All the values in the table below come from calculations, not measurements: PET-OMat-S in UPET was used to work out the mean nearest-neighbour distance and longitudinal speed of sound of 11 crystals that contain iron.

| crystal | mean nearest-neighbour distance (Å) | longitudinal speed of sound (km/s) |
|---|---|---|
| Fe3PdIr3 (R3) | 2.61 | 4.59 |
| Mn4Fe3CoPt4 (Pmm2) | 2.61 | 4.60 |
| FeCoPd2 (Pmmm) | 2.67 | 4.99 |
| FeCo2Pd (P4/mmm) | 2.59 | 5.37 |
| VFeSb (half-Heusler) | 2.51 | 5.44 |
| FeRu (CsCl type) | 2.56 | 5.51 |
| Fe9Co5Ni2 (P4/mmm) | 2.46 | 5.51 |
| MnFe2CoNi8 (Pmm2) | 2.48 | 5.81 |
| MnFeCoNi9 (P4mm) | 2.48 | 5.85 |
| VFeRu2 (Heusler) | 2.59 | 5.93 |
| FeSeS (P2_12_12) | 2.26 | 6.57 |

Broadly speaking, where the longitudinal speed of sound is higher, the mean nearest-neighbour distance is smaller. Not every pair follows this. The mean nearest-neighbour distance of VFeRu2 (2.59 Å) is larger than that of Fe9Co5Ni2 (2.46 Å), even though VFeRu2 has a higher longitudinal speed of sound, 5.93 km/s against 5.51 km/s. The mean nearest-neighbour distance ranges from 2.26 Å for FeSeS up to 2.67 Å for FeCoPd2.